# Crystals of space group I4/mmm that contain phosphorus compared by density and mean nearest-neighbour distance

We calculated the density and mean nearest-neighbour distance of 6 crystals of space group I4/mmm that contain phosphorus with AM05, running the calculations in SIESTA 5.4.2. The table gathers the results. One column needs no calculation at all: the mean atomic mass comes straight from the formula.

| crystal | density (g/cm³) | mean atomic mass (u) | mean nearest-neighbour distance (Å) |
|---|---|---|---|
| AsP4 | 3.8 | 39.76 | 2.3142 |
| CaPd2P2 | 6.4 | 62.97 | 2.4712 |
| SrPd2P2 | 7.0 | 72.48 | 2.5252 |
| BaRu2P2 | 6.9 | 80.28 | 2.5305 |
| LaRu2P2 | 7.9 | 80.60 | 2.5039 |
| LaPd2P2 | 8.0 | 82.74 | 2.5282 |

Of all the crystals listed, BaRu2P2 has the largest mean nearest-neighbour distance and AsP4 the smallest mean nearest-neighbour distance, with 2.5305 Å and 2.3142 Å. Sort the rows by mean nearest-neighbour distance and the mean atomic mass mostly climbs along with it, so a larger mean nearest-neighbour distance usually means a higher mean atomic mass. The trend breaks for SrPd2P2 and LaRu2P2: SrPd2P2 has a larger mean nearest-neighbour distance (2.5252 Å, against 2.5039 Å for LaRu2P2), but the mean atomic mass of SrPd2P2 is lower, at 72.48 u against 80.60 u.